**Poisson's ratio, Debye temperature, Young's modulus and volume per atom of crystals of space group Cmmm**

Calculations with PET-OMat-S in UPET gave the Poisson's ratio, Debye temperature, Young's modulus and volume per atom of 8 crystals of space group Cmmm. The table below shows the results.

| crystal | Poisson's ratio | elastic Debye temperature (K) | Young's modulus (GPa) | volume per atom (Å³) |
|---|---|---|---|---|
| MoSeO4 | 0.340 | 493.1 | 168.58 | 11.98 |
| In3CoNi2 | 0.302 | 305.9 | 122.27 | 17.49 |
| ZrHfTi2N2 | 0.296 | 463.5 | 227.13 | 14.13 |
| MnSnO4 | 0.309 | 534.6 | 198.57 | 11.19 |
| Cr5Fe | 0.261 | 545.0 | 265.08 | 11.48 |
| Ti3NbCo12 | 0.287 | 485.5 | 238.18 | 11.59 |
| Cd2Co2N | 0.382 | 237.9 | 68.21 | 13.91 |
| RuSiS4 | 0.292 | 448.4 | 129.46 | 17.39 |

Among these crystals, the Poisson's ratio is highest for Cd2Co2N and lowest for Cr5Fe. The values are 0.382 and 0.261. The Poisson's ratio and the Young's modulus tend to move in opposite directions. A higher Poisson's ratio usually goes with a lower Young's modulus. Compare MoSeO4 and In3CoNi2. The Poisson's ratio is 0.340 for MoSeO4 and 0.302 for In3CoNi2. The Young's modulus is 168.58 GPa for MoSeO4 and 122.27 GPa for In3CoNi2. So MoSeO4 has the higher Poisson's ratio but the higher Young's modulus. The Poisson's ratio of ZrHfTi2N2 and RuSiS4 is nearly the same (0.296 and 0.292). Their Young's modulus values, 227.13 GPa and 129.46 GPa, are clearly apart.